## Crystals of three elements: calculated band gap and density

The table lists the band gap and density of 9 crystals of three elements, as calculated with r2SCAN in the unnamed plane-wave code.

```
crystal	structure	band gap (eV)	density (g/cm³)
Al3BP4	P-43m	1.31	2.5
Mg3ZnS4	I-42m	3.72	2.5
CdSiP2	chalcopyrite	1.60	4.0
Ba2TeS	P4/mmm	2.14	4.6
Ga5CuSe8	P-42m	0.81	5.2
Ga3BAs4	Cm	0.67	5.3
Ga4SbAs3	I-42m	0.64	5.4
Zr3TiC4	Pmmm	0.00	6.2
PtTeSe	P3m1	0.00	9.4
```

A tendency is seen for the density to fall as the band gap rises: a larger band gap mostly goes with a lower density. One exception is given by Ba2TeS, whose band gap (2.14 eV) is larger than that of Al3BP4 (1.31 eV) while its density (4.6 g/cm³) is higher than that of Al3BP4 (2.5 g/cm³).